Properties of crystals of two elements: band gap, density and volume per atom

For each of 11 crystals of two elements, the table records the band gap, density and volume per atom as calculated with HSE06 in VASP 6.6.1.

\begin{tabular}{lrrrr}
\hline
crystal & structure & band gap (eV) & density (g/cm³) & volume per atom (Å³) \\
\hline
PbSe & zinc blende & 1.07 & 5.9 & 40.1 \\
SnS & zinc blende & 0.47 & 3.7 & 34.0 \\
BaS & rock salt & 3.05 & 4.2 & 33.3 \\
Mg2Sn & antifluorite & 0.17 & 3.6 & 25.7 \\
SnS2 & R3m & 1.46 & 4.5 & 22.5 \\
BeBr2 & CdI2 type & 5.40 & 4.4 & 21.4 \\
SiGe & wurtzite & 0.98 & 3.9 & 21.3 \\
SrO & P6\_3/mmc & 3.98 & 4.2 & 20.3 \\
WS2 & P6\_3/mmc & 1.71 & 7.6 & 18.1 \\
MgO & wurtzite & 5.13 & 2.8 & 11.8 \\
TiC & rock salt & 0.00 & 5.0 & 10.0 \\
\hline
\end{tabular}

- Sorting the crystals by band gap leaves the volume per atom without any clear pattern.
- In this table the largest band gap belongs to BeBr2 (5.40 eV) and the smallest to TiC (0.00 eV).
- A mean band gap of 0.70 eV is found for the 3 crystals that contain tin, and one of 2.67 eV for the remainder.